### Calculated volume per atom, transverse speed of sound and elastic constant C11 of crystals of space group R3m that contain selenium

The table below lists the volume per atom, transverse speed of sound and elastic constant C11 of 10 crystals of space group R3m that contain selenium, as calculated with PBEsol in GPAW.

```
crystal    volume per atom (Å³)  transverse speed of sound (km/s)  C11 (GPa)
Be3CdSe3S                18.781                               2.8        126
GeSe                     21.772                               2.5        121
BeCdSeS                  20.568                               2.4        100
Zn3CdSe3S                22.844                               2.2        104
MgZnSe2                  24.200                               2.2         87
Zn2TeSe                  25.005                               2.2         98
SnPbSeS                  25.853                               2.1         98
ZnCdSe2                  25.090                               1.9         88
Cd5Te4Se                 32.641                               1.6         67
Hg2TeSe                  31.726                               1.3         69
```

The volume per atom is largest for Cd5Te4Se, at 32.641 Å³, and smallest for Be3CdSe3S, at 18.781 Å³. Crystals with a higher transverse speed of sound tend, on the whole, to have a smaller volume per atom. GeSe departs from this trend. Its transverse speed of sound is higher than that of BeCdSeS (2.5 km/s against 2.4 km/s), yet its volume per atom is larger (21.772 Å³ against 20.568 Å³). The 3 crystals that contain tellurium have a mean volume per atom of 29.791 Å³, compared with 22.730 Å³ for the remainder.